In this exercise we work with 7 crystals that contain copper, whose Fermi velocity and density of states near the Fermi level were computed at the PBE+D3(BJ) level in CP2K. Structural relaxation was not part of these runs: it had been done before with PBEsol. Only the mean atomic mass was obtained without calculation, simply from the formula.

| crystal | structure | mean Fermi velocity (×10⁵ m/s) | DOS within 0.2 eV of the Fermi level (states/eV per atom) | mean atomic mass (u) |
|---|---|---|---|---|
| InCuSeS | R3m | 4.3 | 0.46 | 72 |
| ZnCuSe2 | R3m | 4.6 | 0.47 | 72 |
| LaCu2 | P6/mmm | 5.6 | 0.58 | 89 |
| LuInCu2 | Heusler | 7.3 | 0.32 | 104 |
| MgCuBi | half-Heusler | 8.3 | 0.20 | 99 |
| Al3Cu | P-3m1 | 10.2 | 0.32 | 36 |
| InCuAg2 | I-4m2 | 12.5 | 0.29 | 99 |

Next, set density of states near the Fermi level against Fermi velocity. On the whole, the crystals with a higher density of states near the Fermi level are those with a lower Fermi velocity. Against the tendency, LaCu2 combines a higher density of states near the Fermi level than InCuSeS (0.58 states/eV per atom against 0.46 states/eV per atom) with a Fermi velocity that is higher (5.6 ×10⁵ m/s against 4.3 ×10⁵ m/s). Of all entries, LaCu2 shows the highest density of states near the Fermi level (0.58 states/eV per atom), while MgCuBi shows the lowest (0.20 states/eV per atom).